## Calculated Debye temperature, minimum optical phonon frequency and elastic constant C11 of crystals of space group R-3m

Using UPET 0.3.1 with PET-OMat-S, we computed the Debye temperature, minimum optical phonon frequency and elastic constant C11 for a set of 12 crystals of space group R-3m, listed in the table that follows.

```
crystal     elastic Debye temperature (K)  min. optical phonon at Γ (cm⁻¹)  C11 (GPa)
Zr2Nb2CrC5                         709.64                            102.0     465.76
Hf3V2CN4                           530.72                             76.2     420.20
HfTi2V2N5                          667.77                             95.1     410.30
Zr4VN5                             627.56                            103.0     389.93
ZrV4N5                             667.73                            109.7     384.03
Ga4InN5                            603.47                             82.4     379.87
Cr7W6                              320.62                             62.8     351.87
Ta6V7                              284.17                             70.3     246.23
TiNiSi4                            533.86                            158.5     188.49
Sc4C3                              472.34                            113.5     168.86
Cd4SnSe5                           223.16                            -26.8      88.94
La2BiSb                            187.19                             83.1      78.56
```

Among these crystals, Zr2Nb2CrC5 has the highest Debye temperature, at 709.64 K, while La2BiSb has the lowest Debye temperature, at 187.19 K. There is a general tendency for a higher elastic constant C11 to come with a higher Debye temperature, with some exceptions. An exception to this trend shows up with ZrV4N5 and Hf3V2CN4. Although ZrV4N5 has the higher Debye temperature of the two (667.73 K against 530.72 K), its elastic constant C11 is lower, at 384.03 GPa against 420.20 GPa. The mean Debye temperature is 668.31 K among the 3 crystals that contain zirconium and 424.81 K among the rest. Hf3V2CN4 and TiNiSi4 have nearly the same Debye temperature (530.72 K and 533.86 K), but their values of elastic constant C11 differ clearly: 420.20 GPa against 188.49 GPa. If a phonon frequency in this table is negative, read it as imaginary. In that case the structure is not stable as it stands.